For 8 crystals with the fcc structure, the table gives the lattice parameter a, elastic constant C11 and Poisson's ratio. These are calculated values, obtained with MACE-MPA-0 in MACE 0.3.16.

```
crystal   a (Å)  C11 (GPa)  Poisson's ratio
In       4.7744      31.07           0.4458
Ru       3.8291     524.28           0.2270
Ca       5.5449      17.83           0.3229
Li       4.3085      13.29           0.3623
Zr       4.5350      91.10           0.3887
Sr       6.0294      21.06           0.2675
Rh       3.8394     441.06           0.2852
Pb       5.0007      48.93           0.3883
```

The Poisson's ratio is highest for In, with 0.4458, and lowest for Ru, with 0.2270. The Poisson's ratio and the elastic constant C11 do not show any clear connection across these crystals.